Results for point defects in crystals that contain oxygen: maximum atomic orbital moment and maximum atomic spin moment

For 8 point defects in crystals that contain oxygen, maximum atomic orbital moment and maximum atomic spin moment were calculated with PBEsol+SOC in VASP 6.6.1 and are given in the table. Relaxation of the structures had been done with r2SCAN, ahead of the calculations listed here.

```
crystal,crystal structure,defect,max. orbital moment of an atom (μB),max. spin moment of an atom (μB)
SrTiO3,cubic perovskite,"In-doped, cell of 40 atoms",0.00,0.4
HfO2,Pca2_1,"Mg-doped, cell of 24 atoms",0.01,0.5
CaAl2O4,P2_1/m,"Sc-doped, cell of 28 atoms",0.01,0.6
MgO,rock salt,"Rh-doped, cell of 54 atoms",0.01,0.7
YCuO2,R-3m,"Ti-doped, cell of 28 atoms",0.00,0.8
Li3AlGa2O6,C2/m,"Ni-doped, cell of 48 atoms",0.07,0.9
LiNbO3,R3c,25% Si,0.05,0.9
Mg2VO4,spinel,12.5% Cl,0.03,1.6
```

At the top of the range in maximum atomic spin moment stood Mg2VO4 with 12.5% Cl with 1.6 μB, and at the bottom In-doped SrTiO3 with 0.4 μB. A tendency showed between maximum atomic spin moment and maximum atomic orbital moment: the two mostly rose together. Against this tendency, Ti-doped YCuO2 had a larger maximum atomic spin moment than Mg-doped HfO2 (0.8 μB and 0.5 μB) but a smaller maximum atomic orbital moment (0.00 μB and 0.01 μB).